### Exercise: volume per atom and density for crystals of space group P-3m1

The volume per atom and density of 16 crystals of space group P-3m1 were calculated with LDA. The program was VASP. The results are in the table. Unlike the other values, the mean atomic mass follows directly from the formula.

| crystal | volume per atom (Å³) | density (g/cm³) | mean atomic mass (u) |
|---|---|---|---|
| LiH | 7.48 | 0.9 | 4 |
| LiMg | 20.16 | 1.3 | 16 |
| Mg2ZnO3 | 9.05 | 5.0 | 27 |
| Li2RuN2 | 8.36 | 5.7 | 29 |
| Sc2C | 17.02 | 3.3 | 34 |
| Al3Cu2 | 14.10 | 4.9 | 42 |
| Y2CF2 | 13.93 | 5.4 | 46 |
| SrMn2P2 | 16.70 | 5.2 | 52 |
| In2O3 | 11.95 | 7.7 | 56 |
| BaGa2H2 | 16.25 | 5.7 | 56 |
| Ba2H3I | 21.99 | 5.1 | 67 |
| BaMg2Sb2 | 30.76 | 4.6 | 86 |
| Li3YBi2 | 21.08 | 6.9 | 88 |
| Al3Pt2 | 15.58 | 10.0 | 94 |
| Cs3Bi2Br9 | 35.10 | 5.2 | 110 |
| BaSn2 | 33.49 | 6.2 | 125 |

There is a trend. A larger volume per atom tends to go with a higher mean atomic mass. Compare LiMg and In2O3. The volume per atom is larger for LiMg, 20.16 Å³ against 11.95 Å³. Still, the mean atomic mass of LiMg is lower, 16 u against 56 u.